Survey of densities of states near the Fermi level across crystals of space group P4/mmm that contain tin

Listed below are the densities of states near the Fermi level of 6 crystals of space group P4/mmm that contain tin, as obtained from calculations at the PBEsol level with FLEUR MaX-R8.1. The geometries were taken from an earlier relaxation with PBE. The mean atomic mass requires no calculation of the kind reported here, since it is fixed by the chemical formula.

```
crystal   mean atomic mass (u)  DOS within 0.2 eV of the Fermi level (states/eV per atom)
MgSnTeS                     76                                                        0.1
CaMgSn2                     75                                                        0.4
FeCo2SnC                    61                                                        0.9
CdSnO2                      66                                                        0.1
Mg6InSn                     47                                                        0.4
CaCdSn2                     97                                                        0.5
```

No clear relation between mean atomic mass and density of states near the Fermi level is apparent in this table.